**Crystals that contain iridium compared by density, density of states near the Fermi level and mean nearest-neighbour distance**

The density, density of states near the Fermi level and mean nearest-neighbour distance shown here were calculated for 10 crystals that contain iridium with SIESTA at the LDA level.

```
crystal,structure,density (g/cm³),DOS within 0.2 eV of the Fermi level (states/eV per atom),mean nearest-neighbour distance (Å)
Al2Ir,antifluorite,8.3,0.41,2.52
Sc3Ir2RuP3,Amm2,9.1,0.51,2.49
IrRuO4,Cmmm,9.7,0.45,1.93
NiIrSi2,Pmn2_1,9.9,0.18,2.33
Ir2TeSe3,P3m1,10.0,0.71,2.54
Pd2PtIrSi4,Pm,10.4,0.22,2.40
PdIrSi2,Pmn2_1,10.5,0.18,2.38
PdPt2IrSi4,Pm,11.5,0.22,2.41
PtIrSi2,Pmn2_1,13.0,0.13,2.39
Rh2Ir,Immm,16.4,1.07,2.65
```

A higher density of states near the Fermi level tends to come with a larger mean nearest-neighbour distance. Compare IrRuO4 and PtIrSi2. With 0.45 states/eV per atom, the density of states near the Fermi level of IrRuO4 is higher than the 0.13 states/eV per atom of PtIrSi2, yet its mean nearest-neighbour distance, 1.93 Å, is smaller than 2.39 Å. No crystal in the table exceeds the density of states near the Fermi level of Rh2Ir, 1.07 states/eV per atom, and none falls below that of PtIrSi2, 0.13 states/eV per atom.